**Results for crystals that contain cobalt: densities of states near the Fermi level**

Below you find the densities of states near the Fermi level for 10 crystals that contain cobalt. The numbers are calculated values. We used WC in FLEUR. The structures used here come from an earlier relaxation with r2SCAN. Unlike the other columns, the mean atomic mass depends only on the formula.

| crystal | structure | mean atomic mass (u) | DOS within 0.2 eV of the Fermi level (states/eV per atom) |
|---|---|---|---|
| MnCo5Pt2 | I4/mmm | 92 | 1.231 |
| MnCo5Ni2 | I4/mmm | 58 | 1.192 |
| MnCo5Pd2 | I4/mmm | 70 | 1.077 |
| TaCo3Ru3Mo | P-4m2 | 95 | 0.936 |
| Fe7Co | Im-3m | 56 | 0.798 |
| Co6WMo | P-6m2 | 79 | 0.775 |
| VCo2Si2 | I4/mmm | 45 | 0.703 |
| CoNiRuSi6 | I4mm | 43 | 0.372 |
| CoSi2 | fluorite | 38 | 0.343 |
| CoNiPtSi6 | P3m1 | 53 | 0.187 |

Compare the density of states near the Fermi level with the mean atomic mass. On the whole, a higher density of states near the Fermi level comes with a higher mean atomic mass. The tendency does not always hold. For MnCo5Ni2 the density of states near the Fermi level is 1.192 states/eV per atom, for TaCo3Ru3Mo it is 0.936 states/eV per atom. The mean atomic mass of MnCo5Ni2 is 58 u, which is lower than the 95 u of TaCo3Ru3Mo. The mean density of states near the Fermi level is 0.401 states/eV per atom for the 4 crystals that contain silicon. It is 1.002 states/eV per atom for all the others.

Some of these crystals exist only on paper. Calculations of this kind cannot show which of them can be made.